# Calculated volume per atom, elastic constant C11 and Fermi velocity for crystals of three elements

The volume per atom, elastic constant C11 and Fermi velocity of 11 crystals of three elements were computed at the r2SCAN level with the unnamed code. The table below collects the results.

```
crystal            volume per atom (Å³)  C11 (GPa)  mean Fermi velocity (×10⁵ m/s)
LiGa2Rh (Heusler)                 13.55     139.25                           9.012
Mo2SbAs (P-6m2)                   17.84     243.49                           5.120
TaCo2Rh (P4/mmm)                  12.66     431.76                           3.560
TaAlPt2 (P4/mmm)                  15.22     264.01                           4.927
TaNbN (P3m1)                      13.50     436.15                           6.274
LiIn2Rh (Heusler)                 16.88     127.51                           9.537
TaNbN2 (P-6m2)                    10.62     642.74                           4.315
ZrTaN2 (P-6m2)                    11.23     569.03                           4.595
Ag2AuSn (P3m1)                    19.53     101.19                          11.128
TaWC2 (P4/mmm)                    10.73     631.14                           8.690
Al2CuAu (P3m1)                    15.23     145.77                           8.905
```

The highest elastic constant C11 was found for TaNbN2, at 642.74 GPa. The lowest elastic constant C11 belonged to Ag2AuSn, at 101.19 GPa. Crystals with a higher elastic constant C11 mostly had a smaller volume per atom. Mo2SbAs and LiGa2Rh did not follow this tendency. Mo2SbAs had the higher elastic constant C11 of the two (243.49 GPa against 139.25 GPa), but its volume per atom of 17.84 Å³ was larger than the 13.55 Å³ of LiGa2Rh. The 6 crystals that contain tantalum had a mean elastic constant C11 of 495.81 GPa, the others one of 151.44 GPa.